# Effective hole mass and effective electron mass of crystals of two elements

Calculated values only: effective hole mass and effective electron mass of 7 crystals of two elements, obtained with FLEUR at the LDA (VWN) level. Before these calculations, all structures had been relaxed using PBE+D3(BJ). The mean atomic mass is not a calculated result. It follows directly from the formula.

```
crystal  structure  hole mass (mₑ)  electron mass (mₑ)  mean atomic mass (u)
AuBr      P4_2/ncm           0.649                0.70                   138
AsI3           R-3           0.955                0.45                   114
PI3            R-3           1.378                0.61                   103
MoSe2          R3m           0.893                0.54                    85
WS2            R3m           0.620                0.51                    83
GaSe      P6_3/mmc           0.172                0.09                    74
InS       P6_3/mmc           0.189                0.11                    73
```

In general, mean atomic mass and effective hole mass go up together here, with a few departures. Compare AuBr with PI3. The mean atomic mass of AuBr is 138 u, that of PI3 103 u, and yet the effective hole mass of AuBr (0.649 mₑ) is smaller than that of PI3 (1.378 mₑ). Of all entries, PI3 has the largest effective hole mass (1.378 mₑ) and GaSe the smallest (0.172 mₑ).